The volumes per atom of 9 crystals that contain bismuth were calculated with LDA, using SIESTA, and are collected in the table. The mean atomic mass needs no calculation beyond the formula itself.

| crystal | structure | volume per atom (Å³) | mean atomic mass (u) |
|---|---|---|---|
| Li6BiSb | P4/mmm | 17.1 | 47 |
| BiVO4 | Cmmm | 12.6 | 54 |
| NaBiO2 | P6_3/mmc | 18.5 | 66 |
| AuBiH4 | Cmmm | 12.3 | 68 |
| Li4Ag2BiSb | P4/nmm | 16.9 | 72 |
| AuBiNCl | R3m | 18.7 | 114 |
| In2AgBiSe2 | I-4m2 | 30.2 | 117 |
| InBBi2 | R3m | 26.3 | 136 |
| In2AgBi2 | I4mm | 25.1 | 151 |

The volume per atom ranges from 12.3 Å³ for AuBiH4 to 30.2 Å³ for In2AgBiSe2. There is a general tendency for the mean atomic mass to increase with the volume per atom. The tendency does not hold for Li6BiSb and AuBiH4. Although Li6BiSb has the larger volume per atom of the two (17.1 Å³, 12.3 Å³), its mean atomic mass of 47 u is lower than the 68 u of AuBiH4. The volume per atom hardly differs between NaBiO2 and AuBiNCl (18.5 Å³, 18.7 Å³), while the mean atomic mass does: 66 u against 114 u.